Table of calculated minimum direct gaps: crystals of two elements

This table gives calculated values, not measured ones: the minimum direct gaps of 8 crystals of two elements, obtained with evGW@r2SCAN in VASP. All calculations use structures relaxed beforehand with HSE06. The formula alone fixes the mean atomic mass, so this column is not a calculated result.

```
crystal           minimum direct gap (eV)  mean atomic mass (u)
GeTe2 (P4_12_12)                      1.9                109.28
GeSe2 (P4_12_12)                      3.1                 76.86
ZnS (P6_3mc)                          3.9                 48.72
ZnS (wurtzite)                        4.0                 48.72
GeS2 (P4_12_12)                       4.3                 45.58
SiC (P6_3mc)                          4.7                 20.05
MgS (NiAs type)                       5.9                 28.18
GeO2 (P4_12_12)                       7.6                 34.88
```

Of all entries, GeO2 reaches the largest minimum direct gap (7.6 eV), while GeTe2 shows the smallest (1.9 eV). Ranking the crystals by mean atomic mass and by minimum direct gap gives broadly opposite orders, with a higher mean atomic mass usually meaning a smaller minimum direct gap. Counter to this tendency, the minimum direct gap of GeO2 (7.6 eV) is larger than that of SiC (4.7 eV), even though the mean atomic mass of GeO2 is higher (34.88 u vs 20.05 u).